We start with 8 crystals of space group R3m. Their maximum atomic spin moment, formation energy and volume per atom were calculated with PBE in VASP 6.6.1, and the table shows the results. Do not count the mean atomic mass among the results. You can work it out from the formula.

| crystal | max. spin moment of an atom (μB) | mean atomic mass (u) | formation energy (eV/atom) | volume per atom (Å³) |
|---|---|---|---|---|
| YZrCo6 | 1.3 | 66.7 | -0.186 | 13.9 |
| AlCoNi2 | 1.3 | 50.8 | -0.105 | 11.6 |
| Y3VCo8 | 1.3 | 65.8 | -0.152 | 14.6 |
| Fe4SbP10 | 2.0 | 43.7 | 0.018 | 16.8 |
| Ti2Fe9W | 2.0 | 65.2 | -0.010 | 12.4 |
| Fe2Co3Ni2Pt | 2.7 | 75.1 | 0.036 | 11.9 |
| Fe23B3C3 | 2.8 | 46.7 | -0.066 | 10.1 |
| CaFe4CuO8 | 3.5 | 32.5 | -1.366 | 11.0 |

In this table, knowing the mean atomic mass of a crystal tells you little about its formation energy. The two are not clearly linked. Which crystal has the highest formation energy? It is Fe2Co3Ni2Pt, at 0.036 eV/atom. The lowest belongs to CaFe4CuO8, at -1.366 eV/atom.